This table gives the effective hole mass and band gap of 10 crystals that contain oxygen. The figures were calculated, using AM05+U within VASP 6.6.1.

```
crystal             hole mass (mₑ)  band gap (eV)
Mg2ZnO3 (P-3m1)               1.14          3.615
Sr3CaO4 (Pm-3m)               0.84          3.242
MgZnO2 (P4/mmm)               0.80          2.445
BaSr3O4 (Pm-3m)               0.86          2.424
Sr2MnSnO6 (P-3m1)             1.79          2.119
BaSrMnSnO6 (P3m1)             2.05          2.093
ZrTiPb2O6 (P4/mmm)            0.45          2.030
Sr3PbO4 (Pm-3m)               0.17          1.569
ScGaCu2O4 (P-3m1)             3.02          1.347
Sr3NiO4 (Pm-3m)               0.89          0.758
```

In this table there is no clear relation between the band gap and the effective hole mass. The effective hole mass ranges from 0.17 mₑ for Sr3PbO4 up to 3.02 mₑ for ScGaCu2O4.